## Data for crystals that contain yttrium: calculated effective electron mass, density, mean nearest-neighbour distance and band gap

The following data cover 10 crystals that contain yttrium. For each, the table gives the effective electron mass, density, mean nearest-neighbour distance and band gap, calculated with PBE in VASP.

| crystal | structure | electron mass (mₑ) | density (g/cm³) | mean nearest-neighbour distance (Å) | band gap (eV) |
|---|---|---|---|---|---|
| Y2AlGa3In2N8 | Pm | 0.2 | 5.49 | 2.0222 | 0.920 |
| YAgSe2 | P3m1 | 0.2 | 5.20 | 2.7121 | 0.843 |
| Y2GaN3 | P3m1 | 0.2 | 4.95 | 2.1177 | 0.558 |
| Y3ScAl6In2N12 | P31m | 0.3 | 4.40 | 1.9781 | 1.795 |
| YScIn2O6 | P-3m1 | 0.3 | 5.48 | 2.1509 | 1.966 |
| LuYAl2O6 | Pm | 0.4 | 5.86 | 1.9376 | 3.757 |
| Sr2YSbO6 | I4/m | 0.4 | 5.53 | 2.1575 | 3.672 |
| YH2Cl | P6/mmm | 0.7 | 3.10 | 2.3269 | 0.306 |
| Y3ZnTlAs4 | P-43m | 0.7 | 4.71 | 2.7348 | 1.017 |
| Y2TaNbO8 | P2 | 3.7 | 6.41 | 1.9850 | 3.563 |

The density and the band gap tend to go together here. Where the density is higher, the band gap is mostly larger as well. YAgSe2 and Y3ScAl6In2N12 show an exception. The density is higher for YAgSe2 (5.20 g/cm³, against 4.40 g/cm³ for Y3ScAl6In2N12), yet the band gap of YAgSe2 is smaller: 0.843 eV against 1.795 eV. Of the crystals listed, Y2TaNbO8 has the highest density, at 6.41 g/cm³, and YH2Cl has the lowest density, at 3.10 g/cm³.